**Crystals of space group P1: Poisson's ratio and Debye temperature**

Below, the table shows the Poisson's ratio and Debye temperature of 12 crystals of space group P1, as we calculate them with PET-MAD-S 1.6 in UPET.

| crystal | Poisson's ratio | elastic Debye temperature (K) |
|---|---|---|
| Ga2BSbP2 | 0.2076 | 440.0 |
| ZnCu2SiSe3S | 0.3103 | 299.6 |
| Nb2AsP | 0.2582 | 465.1 |
| Si2Sn2Se7S | 0.2385 | 189.6 |
| Zn4Si3GeN8 | 0.2838 | 634.4 |
| Zn2Cd3HgTe6 | 0.3238 | 171.6 |
| Zn2Si2SbAsP2 | 0.2389 | 382.8 |
| Zn2Ge2SbAsP2 | 0.2517 | 331.4 |
| TaNbPN | 0.2510 | 511.3 |
| Zn2Sn2SbAsP2 | 0.2613 | 286.9 |
| Al2Ga3InAs2N4 | 0.2699 | 487.9 |
| Zn2Pb2SbAsP2 | 0.2909 | 229.6 |

The Debye temperature does not follow the Poisson's ratio in any clear way here. Taking the 3 crystals that contain nitrogen as one group, we obtain a mean Debye temperature of 544.5 K. The other crystals give 310.7 K.